# Table of effective hole mass, band gap and effective electron mass for crystals that contain oxygen

In this experiment 11 crystals that contain oxygen were calculated with r2SCAN in the unnamed code, and their effective hole mass, band gap and effective electron mass are set out below. Structural relaxation preceded these calculations and was done with PBEsol. The mean atomic mass is fixed by the composition and is not an outcome of the calculations.

| crystal | hole mass (mₑ) | band gap (eV) | electron mass (mₑ) | mean atomic mass (u) |
|---|---|---|---|---|
| WO3 (P6/mmm) | 1.872 | 0.966 | 0.28 | 58.0 |
| MgTaNbO6 (P-42_1m) | 1.969 | 2.862 | 2.06 | 43.8 |
| Li7NbO6 (R3) | 1.249 | 4.284 | 2.77 | 17.0 |
| WTeO6 (R32) | 4.114 | 2.207 | 0.51 | 50.9 |
| Zr4SiO10 (R-3m) | 8.316 | 2.922 | 2.34 | 36.9 |
| SrZnTeO (Cmcm) | 0.382 | 0.944 | 0.37 | 74.1 |
| GaBiO3 (C2/m) | 1.791 | 2.372 | 0.55 | 65.3 |
| MgZn2CdO4 (Pm) | 0.704 | 1.294 | 0.22 | 41.4 |
| Mg3Zn2O5 (R-3m) | 1.230 | 3.121 | 0.36 | 28.4 |
| Si2GeSnO8 (Imm2) | 1.359 | 3.407 | 0.33 | 31.3 |
| Mg5ZnO6 (Cm) | 2.548 | 3.315 | 0.35 | 23.6 |

No crystal in the table exceeds Li7NbO6 in band gap (4.284 eV), and none falls below SrZnTeO (0.944 eV). The band gap and the mean atomic mass broadly run against each other: crystals whose band gap is larger mostly have a lower mean atomic mass. GaBiO3 and MgZn2CdO4 do not fit the pattern. With 2.372 eV, GaBiO3 has a larger band gap than MgZn2CdO4 with 1.294 eV, yet the mean atomic mass of GaBiO3 (65.3 u) is higher than that of MgZn2CdO4 (41.4 u).